Table: bulk modulus, maximum zone-centre phonon frequency without LO shift and elastic constant C44 of crystals that contain oxygen

Below are 10 crystals that contain oxygen. Their bulk modulus, maximum zone-centre phonon frequency without LO shift and elastic constant C44 come from calculations with MACE-MPA-0+D3(BJ), run in MACE.

```
crystal             bulk modulus (GPa)  max. phonon at Γ, no LO shift (cm⁻¹)  C44 (GPa)
SnCO4 (I-4)                      36.41                                   916       11.9
AlNO4 (P3_121)                   87.44                                   986       49.1
YGaO3 (P3m1)                     96.59                                   658       63.6
TaAg3Sb2O9 (P-3m1)              168.92                                   857      100.0
AlInO3 (R3c)                    173.43                                   673       91.2
Sr2HfGeO6 (Fm-3m)               173.63                                   804      103.9
HfAl2PbO6 (P4/mmm)              177.61                                   860      122.9
MgZnSi2O6 (R3)                  196.92                                   771       66.6
TiCd2SiO6 (Fm-3m)               204.57                                   869      111.1
ZrHf3O8 (R-3m)                  254.23                                   661      181.0
```

The bulk modulus and the elastic constant C44 tend to move together. A crystal with a higher bulk modulus usually has a higher elastic constant C44 as well. The tendency does not hold everywhere. Take MgZnSi2O6 and TaAg3Sb2O9. The bulk modulus of MgZnSi2O6 is 196.92 GPa and that of TaAg3Sb2O9 is 168.92 GPa, so MgZnSi2O6 has the higher bulk modulus. Even so, the elastic constant C44 of MgZnSi2O6 is lower than that of TaAg3Sb2O9, 66.6 GPa compared with 100.0 GPa. It helps to look at a subset. Among the crystals, 3 contain hafnium. Their mean elastic constant C44 is 135.9 GPa, against 70.5 GPa for the remaining ones. ZrHf3O8 has the highest elastic constant C44 in the table, 181.0 GPa. At the other end, SnCO4 has the lowest elastic constant C44, 11.9 GPa.